### Calculated maximum gap near the Fermi level and maximum atomic spin moment of point defects in crystals that contain magnesium

For 7 point defects in crystals that contain magnesium, the maximum gap near the Fermi level and maximum atomic spin moment were computed with PBEsol using the unnamed code, and the results are collected in the following table.

```
crystal,crystal structure,defect,max. gap near the Fermi level (eV),max. spin moment of an atom (μB)
MgGeN2,Pna2_1,"Si-doped, cell of 32 atoms",2.9,0.3
MgS,P6_3mc,"P-doped, cell of 48 atoms",2.4,0.4
MgSe,R3m,"far pair of P dopants, cell of 24 atoms",2.1,0.4
MgCN2,R-3m,"close pair of Ge dopants, cell of 64 atoms",1.7,0.2
Mg6NiO8,Fm-3m,"O vacancy (6-fold site), cell of 59 atoms",1.1,0.4
Mg3N2,P6_3/mmc,"C-doped, cell of 70 atoms",0.7,0.5
MgMn4O6,P-1,"O vacancy (site 3 of 3), cell of 32 atoms",0.3,3.7
```

The maximum gaps near the Fermi level roughly run against the maximum atomic spin moments, with the smaller maximum gaps near the Fermi level found mostly among the crystals of larger maximum atomic spin moment. This does not hold for P-doped MgS compared with MgCN2 (close pair of Ge dopants). With a larger maximum atomic spin moment, 0.4 μB versus 0.2 μB, P-doped MgS nonetheless has a larger maximum gap near the Fermi level, 2.4 eV versus 1.7 eV. Of the crystals listed, the O vacancy in MgMn4O6 has the largest maximum atomic spin moment, 3.7 μB, and MgCN2 (close pair of Ge dopants) has the smallest maximum atomic spin moment, 0.2 μB.